Using PBEsol within VASP, we calculated the change in volume per atom and substitution energy of 9 sulfur-doped crystals. The results are collected in the table.

```
crystal     crystal structure                     defect  change in volume (%)  substitution energy (eV)
Al2GaN3                I4/mmm  S-doped, cell of 30 atoms                 6.371                       3.7
EuF2                 fluorite  S-doped, cell of 24 atoms                 4.324                       2.7
Ga4AsP3                   R3m  S-doped, cell of 32 atoms                 0.859                       0.4
Ga3As2P                  P3m1  S-doped, cell of 24 atoms                 1.126                       0.4
CdHg2Te2Se               P3m1  S-doped, cell of 24 atoms                -0.956                       0.2
Hg4Te3Se                P-43m  S-doped, cell of 32 atoms                -0.718                       0.2
CuI               zinc blende  S-doped, cell of 32 atoms                -2.711                       0.0
Cd3TeSe2                 P2_1  S-doped, cell of 24 atoms                -1.050                      -0.1
Ga3Sb2As                 P3m1  S-doped, cell of 24 atoms                -1.650                      -0.2
```

The largest change in volume per atom in the table, 6.371 %, belongs to S-doped Al2GaN3, and the smallest, -2.711 %, to S-doped CuI. Crystals with a higher substitution energy tend to have a larger change in volume per atom. One departure from the trend concerns S-doped CuI and S-doped Cd3TeSe2: the substitution energy of S-doped CuI is higher (0.0 eV versus -0.1 eV), yet its change in volume per atom (-2.711 %) is smaller than that of S-doped Cd3TeSe2 (-1.050 %).

Each defect is taken to be neutral, and its energy is defined relative to the pure elements with which atoms are exchanged.